Crystals that contain oxygen, calculated density and mean nearest-neighbour distance

The following table contains calculated density and mean nearest-neighbour distance for 9 crystals that contain oxygen. The calculations used PET-OMat-S as implemented in UPET. Unlike the other columns, the mean atomic mass is obtained directly from the formula and not from the calculations.

```
crystal,structure,density (g/cm³),mean nearest-neighbour distance (Å),mean atomic mass (u)
CaTi2GeO6,Fm-3m,4.30,2.11,30
CaZrMoO6,P312,4.32,2.01,36
Sr3Zr2O7,I4/mmm,5.06,2.21,46
Li6Hf2O7,C2/c,5.44,2.01,34
Sr2ZrSnO6,P4/mmm,5.61,2.23,48
LaYGa2O6,R32,6.52,2.06,46
GaBiO3,C2/m,7.86,2.05,65
HfGeO4,P4/mmm,8.50,2.14,53
Ag2O,CdI2 type,8.75,2.34,77
```

The table shows a tendency for the density to rise with the mean atomic mass. CaZrMoO6 departs from this tendency: its mean atomic mass is higher than that of Li6Hf2O7 (36 u against 34 u), yet its density is lower (4.32 g/cm³ against 5.44 g/cm³). Although its atoms are heavier, CaZrMoO6 is the less dense of the two because they occupy more space, with a volume per atom of 13.8 Å³ against 10.4 Å³ for Li6Hf2O7. Among the crystals, the 3 that contain zirconium average 5.00 g/cm³ in density, against 6.89 g/cm³ for the remainder. Of the crystals listed, Ag2O has the highest density (8.75 g/cm³) and CaTi2GeO6 the lowest (4.30 g/cm³).